Films with (010) faces that contain selenium: surface energy, band gap and electron affinity

This table holds calculated values of the surface energy, band gap and electron affinity for 13 films with (010) faces that contain selenium. The calculations were done in VASP at the PBE level.

```
crystal           crystal structure    film  surface energy (J/m²)  band gap (eV)  electron affinity (eV)
CsRbLu2Se4(010)                C2/m  10.4 Å                   0.45           1.84                     2.2
Pb5SeS4(010)                   C2/m   4.3 Å                   0.17           1.74                     3.1
Zn2Cd3Se3S2(010)                 Cm   4.2 Å                   0.23           2.16                     3.7
AlGaSe3(010)                     Cc  10.3 Å                   0.33           1.71                     4.2
Mg4Te3Se(010)                    Cm   4.5 Å                   0.26           2.91                     3.1
ZnCd3Se2S2(010)                  Cm   4.2 Å                   0.23           2.09                     3.8
InCuSeS(010)                     Cc  12.2 Å                   0.33           0.49                     4.5
ZnCd2SeS2(010)                 Imm2   8.3 Å                   0.33           1.48                     4.3
TlAgSe(010)                    Pnma   9.4 Å                   0.17           1.28                     3.5
CuAgGeSe3(010)                   Cm   6.2 Å                   0.23           0.56                     4.5
Zn2Cd3TeSe4(010)                 Cm   8.6 Å                   0.24           1.47                     4.2
In2Sb2Te5Se(010)                 Cm   8.5 Å                   0.10           1.23                     4.0
Cd5Te3Se2(010)                   Cm   6.9 Å                   0.24           1.43                     4.0
```

Among these crystals, Mg4Te3Se(010) has the largest band gap, at 2.91 eV, and InCuSeS(010) the smallest band gap, at 0.49 eV. There is a general tendency for the electron affinity to be smaller in crystals whose band gap is larger. Not every pair follows this. Although AlGaSe3(010) has a larger band gap than TlAgSe(010) (1.71 eV against 1.28 eV), its electron affinity is larger (4.2 eV against 3.5 eV). Pb5SeS4(010) and AlGaSe3(010) have nearly the same band gap (1.74 eV and 1.71 eV), yet their values of electron affinity differ clearly: 3.1 eV against 4.2 eV.